Table of lattice parameter a and refractive index: crystals of space group P-4m2 that contain phosphorus

The table lists lattice parameter a and refractive index for 6 crystals of space group P-4m2 that contain phosphorus, calculated with r2SCAN in the unnamed code. The mean atomic mass is not a calculated result. It follows from the formula.

| crystal | a (Å) | mean atomic mass (u) | long-wavelength refractive index |
|---|---|---|---|
| B2AsP | 3.2928 | 31.88 | 3.01 |
| Al2AsP | 3.9436 | 39.96 | 2.78 |
| AlInP2 | 4.0165 | 50.94 | 2.89 |
| ZrTiCo2P2 | 3.9259 | 53.15 | 4.11 |
| Al2Ga2As3P | 3.9781 | 56.14 | 3.06 |
| Ga2AsP | 3.9297 | 61.34 | 3.22 |

By and large, the crystals with the higher mean atomic mass are also those with the higher refractive index. Compare Al2AsP with B2AsP. With 39.96 u, Al2AsP has the higher mean atomic mass (against 31.88 u), yet its refractive index of 2.78 is lower than the 3.01 of B2AsP. Refractive index ranges from 2.78 for Al2AsP to 4.11 for ZrTiCo2P2.